Table of minimum direct gap, electron affinity and ionisation energy for films that contain tellurium

This table holds calculated minimum direct gap, electron affinity and ionisation energy for 9 films that contain tellurium. The calculations used PBEsol and were run in CP2K. The geometries come from a prior relaxation carried out with r2SCAN.

```
crystal          crystal structure    film  minimum direct gap (eV)  electron affinity (eV)  ionisation energy (eV)
Bi2TeO2(101)                I4/mmm   3.8 Å                    1.369                     3.7                    4.62
MgCdTe2(11-20)                 R3m   4.6 Å                    2.501                     3.2                    5.73
BaTeO3(001)                 P2_1/m   6.8 Å                    3.754                     1.4                    5.05
CdPb4Te5(110)                 I4/m   7.1 Å                    0.971                     3.4                    4.34
Ge2Sb2Te5(010)                  Cm   6.0 Å                    0.804                     3.9                    4.66
Pb6Te5Se(10-10)              P-3m1  11.7 Å                    0.461                     4.1                    4.58
CdTe(10-10)               wurtzite  15.9 Å                    1.065                     4.2                    5.25
BaMo3Te3(0001)              P6_3/m   4.6 Å                    0.888                     3.8                    4.67
MgZnTe2(11-20)                P3m1   8.8 Å                    2.219                     3.4                    5.60
```

The electron affinity and the minimum direct gap tend to move in opposite directions in this set. The tendency does not hold for CdTe(10-10) and Ge2Sb2Te5(010). With 4.2 eV against 3.9 eV, CdTe(10-10) has the larger electron affinity, but its minimum direct gap, 1.065 eV, is larger than that of Ge2Sb2Te5(010), 0.804 eV. At the top of the electron affinity range is CdTe(10-10) with 4.2 eV, and at the bottom is BaTeO3(001) with 1.4 eV.